This memo covers 7 crystals of space group P-42m that contain tellurium. Their volume per atom and formation energy come from PET-OMAD-S calculations run in UPET and are given in the table that follows. Keep in mind that these calculations say nothing about whether every crystal listed can actually be made. Some are known only on paper.

| crystal | volume per atom (Å³) | formation energy (eV/atom) |
|---|---|---|
| CaAl2Te4 | 35.7 | -0.6216 |
| Al2CdTe4 | 31.7 | -0.3897 |
| Al2HgTe4 | 31.6 | -0.3260 |
| ZnAl2Te4 | 29.7 | -0.4026 |
| Cd4TeSe2S | 28.7 | -0.5176 |
| TaNbCu6Te8 | 25.3 | -0.2105 |
| Zn4TeSe2S | 22.9 | -0.6140 |

The volume per atom spans a range from 22.9 Å³ for Zn4TeSe2S up to 35.7 Å³ for CaAl2Te4. Knowing the volume per atom of a crystal in this set does not tell you much about its formation energy. The 4 crystals that contain aluminium have a mean volume per atom of 32.2 Å³. The others average 25.6 Å³.